Scope: 6 crystals that contain manganese. Quantities: elastic constant C11, Young's modulus, elastic constant C12 and formation energy. Method: PET-OMat-S+D3(BJ), run in UPET 0.3.1.

```
crystal       structure  C11 (GPa)  Young's modulus (GPa)  C12 (GPa)  formation energy (eV/atom)
MnBiSbTe4           R3m       66.1                  48.78         24                       -0.17
MnBi2Te2Se2        R-3m       66.4                  46.57         26                       -0.27
MgMnTe2            P3m1       54.9                  26.41         37                       -0.43
Cs4MnAs2Cl12       R-3m       30.5                  25.27         10                       -1.66
CsRbMnH6          F-43m       21.9                  14.68         11                       -0.14
CsKMnH6           F-43m       22.6                  13.64         11                       -0.13
```

Crystals with a higher elastic constant C11 mostly have a higher Young's modulus as well. MnBi2Te2Se2 departs from the tendency relative to MnBiSbTe4: a higher elastic constant C11 (66.4 GPa against 66.1 GPa) with a lower Young's modulus (46.57 GPa against 48.78 GPa).